The table lists the volume per atom, minimum direct gap, density and formation energy of 11 crystals that contain aluminium, calculated with LAK in VASP 6.6.1.

| crystal | volume per atom (Å³) | minimum direct gap (eV) | density (g/cm³) | formation energy (eV/atom) |
|---|---|---|---|---|
| AlIn4As5 (R3m) | 28.6 | 0.572 | 4.99 | -0.458 |
| AlGaInP3 (P3m1) | 22.8 | 1.872 | 3.70 | -0.567 |
| Al3AsPN (Imm2) | 17.4 | 1.075 | 3.20 | -0.661 |
| AlAgSeS (I2_12_12_1) | 23.9 | 2.477 | 4.28 | -0.873 |
| ZnAlGaSe4 (I-4) | 25.2 | 2.770 | 4.49 | -0.887 |
| Y3Al2BN6 (P3m1) | 13.9 | 2.304 | 4.14 | -1.041 |
| YAlN2 (P4/mmm) | 12.3 | 0.922 | 4.85 | -1.083 |
| Al2GaN3 (P3m1) | 10.9 | 3.822 | 4.20 | -1.279 |
| Cs2Al2SO3 (R-3m) | 20.5 | 4.411 | 4.04 | -2.508 |
| TaAlPb2O6 (P4/mmm) | 12.5 | 2.161 | 9.57 | -2.551 |
| ScAl2GaO6 (P-3m1) | 10.1 | 4.300 | 4.35 | -3.157 |

Where the formation energy is higher, the volume per atom tends to be larger too. Compare AlGaInP3 and ZnAlGaSe4: the formation energy is -0.567 eV/atom against -0.887 eV/atom, so higher for AlGaInP3, but the volume per atom of AlGaInP3, 22.8 Å³, is smaller than the 25.2 Å³ of ZnAlGaSe4. The volume per atom is largest for AlIn4As5, at 28.6 Å³, and smallest for ScAl2GaO6, at 10.1 Å³.